Mean nearest-neighbour distance and surface energy of films that contain zinc

For 12 films that contain zinc, the table gives mean nearest-neighbour distance and surface energy. The values come from rigid-ion Morse calculations run in LAMMPS 22 Jul 2025.

```
crystal         crystal structure    film  mean nearest-neighbour distance (Å)  surface energy (J/m²)
ZnO(110)              zinc blende   9.8 Å                               1.9294                  1.287
ZnGeO3(10-11)                 R-3  12.4 Å                               1.8289                  1.863
CaZnO2(11-20)                R-3m   6.4 Å                               2.1257                  1.302
MgZn4O5(100)                  I-4   7.2 Å                               1.9433                  2.021
MgZn3O4(010)                 Amm2   4.0 Å                               1.9000                  3.048
MgZn2O3(11-20)               P3m1   8.1 Å                               1.9282                  1.280
Mg3ZnO4(11-20)               P3m1   4.9 Å                               1.9373                  1.248
Mg5Zn2O7(001)                C2/m  13.2 Å                               2.0455                  1.574
TiZnO3(0001)                  R-3   9.4 Å                               1.9250                  0.981
Mg2ZnO3(010)                 C2/m   9.1 Å                               2.0432                  1.987
MgZnO2(110)                P4/mmm  10.5 Å                               2.0941                  1.054
SrZnO2(001)                  Pnma  16.9 Å                               2.0934                  1.151
```

Mean nearest-neighbour distance ranges from 1.8289 Å for ZnGeO3(10-11) up to 2.1257 Å for CaZnO2(11-20). Across these crystals, knowing the mean nearest-neighbour distance says little about the surface energy.